### Mean nearest-neighbour distance, surface energy and work function of films that contain nitrogen

We consider 8 films that contain nitrogen. Their mean nearest-neighbour distance, surface energy and work function were calculated with Quantum ESPRESSO at the PBEsol level and are listed below.

```
crystal,crystal structure,film,mean nearest-neighbour distance (Å),surface energy (J/m²),work function (eV)
AlBN2(010),Pmn2_1,5.0 Å,1.633,5.609,4.61
Ti4VN5(001),Immm,7.4 Å,2.002,3.103,3.14
TaN(11-20),WC type,4.4 Å,2.103,3.536,4.23
AlIn4N5(110),C2/m,12.1 Å,2.122,1.867,4.76
Hf2NbN3(001),Immm,4.7 Å,2.167,2.996,3.78
Zr2NbCN2(010),Imm2,4.5 Å,2.168,1.656,2.80
ZrN(110),rock salt,6.4 Å,2.168,2.960,3.03
ScN(001),rock salt,9.0 Å,2.171,1.353,3.56
```

A tendency can be seen in the table: a higher surface energy mostly comes with a smaller mean nearest-neighbour distance. TaN(11-20) and Ti4VN5(001) form an exception: with surface energy values of 3.536 J/m² and 3.103 J/m², the mean nearest-neighbour distance of TaN(11-20) (2.103 Å) is larger than that of Ti4VN5(001) (2.002 Å). ScN(001) shows the largest mean nearest-neighbour distance in the table (2.171 Å), while the smallest belongs to AlBN2(010) (1.633 Å).